For 8 films that contain tin, the mean nearest-neighbour distance and surface energy were calculated with MACE-MPA-0. The program used was MACE 0.3.16. The table below shows the results.

```
crystal	crystal structure	film	mean nearest-neighbour distance (Å)	surface energy (J/m²)
HgSnN2(11-20)	R3m	7.1 Å	2.10	0.580
Sr2SnO4(110)	Cmce	5.2 Å	2.13	1.000
ZnFeNiSn(110)	P4mm	4.3 Å	2.53	0.624
NiPdSn4(101)	P4/mmm	3.7 Å	2.70	0.543
AuSn4(001)	Ccce	9.8 Å	2.82	0.386
CdSn2Te2Se(010)	P2_1/m	8.8 Å	2.84	0.110
K2SnTe3(001)	Cmce	4.4 Å	3.03	0.139
BaSn(001)	Cmcm	9.4 Å	3.29	0.463
```

The mean nearest-neighbour distance is largest for BaSn(001), at 3.29 Å, and smallest for HgSnN2(11-20), at 2.10 Å. Crystals with a higher surface energy mostly have a smaller mean nearest-neighbour distance. This is a tendency, not a strict rule. The tendency does not hold for BaSn(001) and CdSn2Te2Se(010). For BaSn(001), the surface energy is 0.463 J/m² and the mean nearest-neighbour distance is 3.29 Å. For CdSn2Te2Se(010), they are 0.110 J/m² and 2.84 Å. So BaSn(001) has the higher surface energy but the larger mean nearest-neighbour distance.